For 13 crystals of three elements, the volume per atom, elastic constant C33 and Debye temperature were calculated with PET-OMAD-S using UPET, and the results are collected in the following table.

```json
[
  {"crystal": "CsAu3Se2 (P-3m1)", "volume per atom (Å³)": 29.829, "C33 (GPa)": 8, "elastic Debye temperature (K)": 87.2},
  {"crystal": "Mg2TeSe (I-42d)", "volume per atom (Å³)": 29.549, "C33 (GPa)": 45, "elastic Debye temperature (K)": 185.0},
  {"crystal": "LiAsF6 (R-3)", "volume per atom (Å³)": 12.265, "C33 (GPa)": 51, "elastic Debye temperature (K)": 309.0},
  {"crystal": "TaZnSb2 (R3m)", "volume per atom (Å³)": 28.836, "C33 (GPa)": 78, "elastic Debye temperature (K)": 53.8},
  {"crystal": "ZnCd2S3 (P3m1)", "volume per atom (Å³)": 22.834, "C33 (GPa)": 114, "elastic Debye temperature (K)": 249.1},
  {"crystal": "MgCdO2 (I-42d)", "volume per atom (Å³)": 13.876, "C33 (GPa)": 127, "elastic Debye temperature (K)": 344.3},
  {"crystal": "CuPtSb2 (P-3m1)", "volume per atom (Å³)": 19.901, "C33 (GPa)": 172, "elastic Debye temperature (K)": 221.1},
  {"crystal": "Al6Cu3Ir (P3m1)", "volume per atom (Å³)": 14.837, "C33 (GPa)": 267, "elastic Debye temperature (K)": 438.8},
  {"crystal": "ScInN2 (P4/mmm)", "volume per atom (Å³)": 11.914, "C33 (GPa)": 292, "elastic Debye temperature (K)": 609.4},
  {"crystal": "Mo2SbAs (P-6m2)", "volume per atom (Å³)": 17.314, "C33 (GPa)": 328, "elastic Debye temperature (K)": 388.7},
  {"crystal": "WGeC2 (P3m1)", "volume per atom (Å³)": 12.415, "C33 (GPa)": 388, "elastic Debye temperature (K)": 389.6},
  {"crystal": "AlMoN2 (P4/mmm)", "volume per atom (Å³)": 9.321, "C33 (GPa)": 415, "elastic Debye temperature (K)": 613.7},
  {"crystal": "Mo2Si5C7 (R3m)", "volume per atom (Å³)": 10.957, "C33 (GPa)": 479, "elastic Debye temperature (K)": 713.5}
]
```

Among the crystals in the table, Mo2Si5C7 has the highest elastic constant C33, at 479 GPa, and CsAu3Se2 the lowest, at 8 GPa. Crystals with a higher Debye temperature tend to have a higher elastic constant C33 as well, although the relation is not strict. The comparison of Mg2TeSe with TaZnSb2 runs against this pattern. Although Mg2TeSe has a higher Debye temperature (185.0 K versus 53.8 K), its elastic constant C33 of 45 GPa is lower than that of TaZnSb2 (78 GPa).